## Calculated maximum shift of a host atom, outward shift of the neighbours and defect formation energy for a set of point defects in crystals that contain gallium

For each of 11 point defects in crystals that contain gallium, we calculated the maximum shift of a host atom, outward shift of the neighbours and defect formation energy with PET-MAD-S 1.6, using UPET.

```
crystal       crystal structure                                               defect  max. shift of a host atom (Å)  mean outward shift of neighbours (Å)  defect formation energy (eV)
Al3Ga3As2P4                Pmm2    As-on-Al antisite (site 1 of 3), cell of 24 atoms                           0.13                                   0.1                          2.88
Al5Ga2Sb2As5                R3m    Sb-on-Al antisite (site 3 of 5), cell of 42 atoms                           0.23                                   0.2                          2.79
Ga2In2AsN3                  R3m  N vacancy (next to 1 Ga and 3 In), cell of 31 atoms                           0.11                                  -0.1                          1.78
Ga6Bi5Sb                   Pmm2           Ga vacancy (site 2 of 4), cell of 23 atoms                           0.37                                  -0.3                          1.59
Ga6Sb5P                      Cm    Ga-on-Sb antisite (site 5 of 5), cell of 24 atoms                           0.20                                  -0.2                          1.22
YGa2                     P6/mmm                   Ga-on-Y antisite, cell of 24 atoms                           0.01                                   0.0                          1.10
LiGaAg2                 Heusler                  Ag-on-Li antisite, cell of 32 atoms                           0.06                                   0.1                          1.05
LuMgGa3In3                P-4m2                         Mg vacancy, cell of 31 atoms                           0.21                                  -0.1                          0.39
YGa3Pt                    I-4m2    Pt-on-Ga antisite (5-fold site), cell of 25 atoms                           0.30                                   0.0                         -0.66
Al2GaAs2N                  Imm2                  Al-on-Ga antisite, cell of 30 atoms                           0.08                                  -0.1                         -0.93
GaCu2BSe4                   I-4                   Ga-on-B antisite, cell of 32 atoms                           0.28                                   0.3                         -1.19
```

Knowing the outward shift of the neighbours of a crystal in this set tells us little about its defect formation energy. For the other crystals the mean defect formation energy is 0.55 eV, whereas the 3 crystals that contain antimony average 1.87 eV. The defect formation energy ranges from -1.19 eV for the Ga-on-B antisite in GaCu2BSe4 to 2.88 eV for the As-on-Al antisite in Al3Ga3As2P4.